The minimum direct gaps of crystals of space group Cm

The table below lists the minimum direct gaps of 6 crystals of space group Cm, calculated with WC in ABINIT. Structural relaxation had been carried out beforehand with PBE, and the resulting structures were used without further change. The mean atomic mass listed in the table is not a result of the calculations but follows directly from the chemical formula.

```
crystal     mean atomic mass (u)  minimum direct gap (eV)
NaAgN2O4                   27.86                    1.855
CuAgN2O4                   32.93                    1.603
BaSrTi2O6                  41.67                    2.612
Al3GaIn4N8                 45.13                    0.693
YAl3In4N8                  46.32                    0.852
AlGaIn2N4                  47.80                    0.699
```

A tendency can be observed for the mean atomic mass to be lower in crystals whose minimum direct gap is larger, though not without exceptions. The tendency does not hold for BaSrTi2O6 and NaAgN2O4. The minimum direct gap is 2.612 eV for BaSrTi2O6 and 1.855 eV for NaAgN2O4, but the mean atomic mass of BaSrTi2O6, 41.67 u, is higher than the 27.86 u of NaAgN2O4. Among these crystals, the minimum direct gap is largest for BaSrTi2O6 (2.612 eV) and smallest for Al3GaIn4N8 (0.693 eV).